For each of 17 films that contain tungsten, the table gives density of states near the Fermi level and work function. Values are results of PBEsol calculations carried out with VASP.

```
crystal         crystal structure                    film  DOS within 0.2 eV of the Fermi level (states/eV per atom)  work function (eV)
VWN2(100)                    Imm2                   8.4 Å                                                        0.4               4.512
VWO4(100)                    Cmmm                   9.9 Å                                                        0.4               4.543
WMoB4(11-20)                  R3m                   7.5 Å                                                        0.4               4.944
Ti2NbW3C6(010)               C2/m                   4.6 Å                                                        0.5               4.290
CoWB(001)                    Pnma                  13.1 Å                                                        0.6               4.281
WP(100)                    I4_1md                   6.4 Å                                                        0.7               4.965
WMoSi2As2(100)                  –  8 Å, As at the surface                                                        0.7               4.784
HfWTe8(100)                  P422                   6.5 Å                                                        0.7               4.675
W3Mo(010)                    Immm                   6.7 Å                                                        0.8               4.885
ReWMo(010)                      –  9 Å, Re at the surface                                                        0.9               4.982
IrW(100)                     Pmma                   6.7 Å                                                        0.9               5.189
TiRu2W(110)                P4/mmm                  10.4 Å                                                        1.0               4.674
AgW3(010)                    Immm                   6.6 Å                                                        1.0               5.072
WMo3(110)                  P4/mmm                   4.4 Å                                                        1.0               4.543
TiW6(110)                    C2/m                   4.3 Å                                                        1.1               4.553
NiW2(001)                  I4/mmm                   8.3 Å                                                        1.1               4.042
TiV2W(110)                Heusler                   8.7 Å                                                        1.6               4.718
```

In this table the work function is largest for IrW(100) and smallest for NiW2(001), with values of 5.189 eV and 4.042 eV. The density of states near the Fermi level and the work function show no consistent trend with respect to each other here.